## Calculated density of states near the Fermi level and work function for sheets that contain tellurium

This table gives 16 sheets that contain tellurium with their density of states near the Fermi level and work function, calculated in VASP 6.6.1 with LDA. Structures were relaxed beforehand with PBE+D3(BJ).

```
crystal                    form  DOS within 0.2 eV of the Fermi level (states/eV per atom)  work function (eV)
WTeC                   3 layers                                                        0.5                4.51
CuTe                   2 layers                                                        0.3                4.59
WMoTe4             single layer                                                        0.2                4.67
MoTe2                  3 layers                                                        0.3                4.71
CrWGe2Te6          single layer                                                        0.8                4.76
MoTeSe                 2 layers                                                        0.3                4.95
NbWTe4                 4 layers                                                        0.4                5.04
TiTe2                  5 layers                                                        0.5                5.11
LaYTe6             single layer                                                        0.2                5.12
HfTeSe             single layer                                                        0.2                5.12
ZrTe2                  2 layers                                                        0.3                5.15
ZrTi2SnTe8             2 layers                                                        0.4                5.24
HfTiTe2Se2             2 layers                                                        0.3                5.25
ZrSnTe4            single layer                                                        0.4                5.43
HfTeS       parallel, S over Te                                                        0.4                5.51
In2Te3             single layer                                                        0.4                5.52
```

Between density of states near the Fermi level and work function the table shows no evident link.